This table covers 11 crystals that contain arsenic. Its columns hold the minimum optical phonon frequency, bulk modulus and elastic constant C13, which we obtain from PET-OMAD-S calculations in UPET 0.3.1.

```
crystal      structure  min. optical phonon at Γ (cm⁻¹)  bulk modulus (GPa)  C13 (GPa)
NbAs         NiAs type                           167.62                 152      135.7
AlWAsC            P3m1                            82.88                 146       99.0
NiAs         NiAs type                           130.85                 143      110.9
In3B4Sb4As3        R3m                            17.00                  69       55.8
Mg2CuAsP          P3m1                           110.83                  66       45.5
Ga3BiAs2         I-4m2                            46.93                  55       41.3
ZnIn4As4S          R3m                            30.15                  55       32.4
Al2In2SbAs3        R3m                            35.89                  54       29.4
In3AgAs2Se2      P-4m2                            37.41                  52       44.1
In5Sb3As2        I-4m2                            35.78                  46       36.4
LiAsF6             R-3                            85.28                  16       12.4
```

Of all entries, NbAs shows the highest bulk modulus (152 GPa), while LiAsF6 shows the lowest bulk modulus (16 GPa). Crystals with a higher elastic constant C13 mostly have a higher bulk modulus as well. Compare In3AgAs2Se2 and ZnIn4As4S. The elastic constant C13 of In3AgAs2Se2 is higher, 44.1 GPa against 32.4 GPa, but its bulk modulus is lower: 52 GPa against 55 GPa. The trend fails for In5Sb3As2 and Al2In2SbAs3 too. Here In5Sb3As2 carries the higher elastic constant C13 (36.4 GPa against 29.4 GPa), while the bulk modulus of In5Sb3As2, 46 GPa, is lower than the 54 GPa of Al2In2SbAs3.